**Table of distance to the site's neighbours and change in volume per atom for point defects in crystals that contain indium**

Each row gives the calculated distance to the site's neighbours and change in volume per atom for one of 9 point defects in crystals that contain indium. The calculations used PBE+D3(BJ), run in VASP 6.6.1.

```
crystal       crystal structure                      defect  mean distance to neighbours (Å)  change in volume (%)
NbInTe2Se2                 P2/m                     12.5% I                             3.05                   2.6
InSbTe3                     R3m                    8.33% Br                             3.03                   0.9
Ga6In2Te3Se5               P3m1                    16.7% Sn                             2.94                  -0.2
Ga3InTe4                   P3m1  Bi-doped, cell of 32 atoms                             2.89                  -0.4
Ga2In2Se3S                 P3m1                    12.5% Pb                             2.83                   1.7
In3SbSe4S2                   Cm                      25% As                             2.69                  -2.1
InTe                   P6_3/mmc                      25% As                             2.64                  -5.4
InSb3Te4Se2                  P1   P-doped, cell of 30 atoms                             2.63                  -1.5
Ga4In4Se7S                 P3m1                      25% Zn                             2.41                  -2.7
```

The largest distance to the site's neighbours in the table belongs to NbInTe2Se2 with 12.5% I (3.05 Å), the smallest to Ga4In4Se7S with 25% Zn (2.41 Å). The change in volume per atom and the distance to the site's neighbours broadly increase together across the table. Compare Ga2In2Se3S with 12.5% Pb and Ga6In2Te3Se5 with 16.7% Sn. The change in volume per atom is larger for Ga2In2Se3S with 12.5% Pb (1.7 %) than for Ga6In2Te3Se5 with 16.7% Sn (-0.2 %), while the distance to the site's neighbours is smaller for Ga2In2Se3S with 12.5% Pb (2.83 Å) than for Ga6In2Te3Se5 with 16.7% Sn (2.94 Å). Averaged over the 3 crystals that contain sulfur, the distance to the site's neighbours is 2.64 Å. The remaining crystals average 2.86 Å.